We begin with a table of 14 crystals of space group Cm and their formation energy and maximum atomic spin moment. The values come from calculations with PBE+U, carried out in VASP 6.6.1. We should keep in mind that the mean atomic mass is taken from the formula. It is not a calculated result.

| crystal | mean atomic mass (u) | formation energy (eV/atom) | max. spin moment of an atom (μB) |
|---|---|---|---|
| Li3MnAg2F8 | 31.68 | −2.49 | 3.86 |
| Rb2Co2O3F2 | 41.64 | −1.93 | 2.90 |
| Ba3SrNi4F16 | 43.26 | −3.28 | 1.84 |
| LiMn3O6 | 26.77 | −1.98 | 3.84 |
| Ba3V2AlO9 | 45.66 | −2.98 | 1.00 |
| Mn4CrB3O10 | 25.79 | −2.40 | 4.64 |
| Sr2V6O13 | 32.80 | −2.69 | 1.81 |
| K8Co2Cu3O10 | 33.97 | −1.40 | 1.82 |
| NaVCr3O8 | 27.53 | −2.20 | 2.89 |
| Ba3SrMn4F16 | 42.64 | −3.58 | 4.67 |
| Na8Ni5O10 | 27.71 | −1.34 | 1.06 |
| KHf2FeF11 | 44.06 | −3.75 | 3.80 |
| SrVFeO4 | 36.91 | −2.38 | 4.13 |
| VCr3Ni2O8 | 32.31 | −2.07 | 2.92 |

If we compare the formation energy with the maximum atomic spin moment, no clear pattern appears in this set of crystals. If we take the 4 crystals that contain manganese, their mean maximum atomic spin moment is 4.25 μB. For the remaining crystals it is 2.42 μB.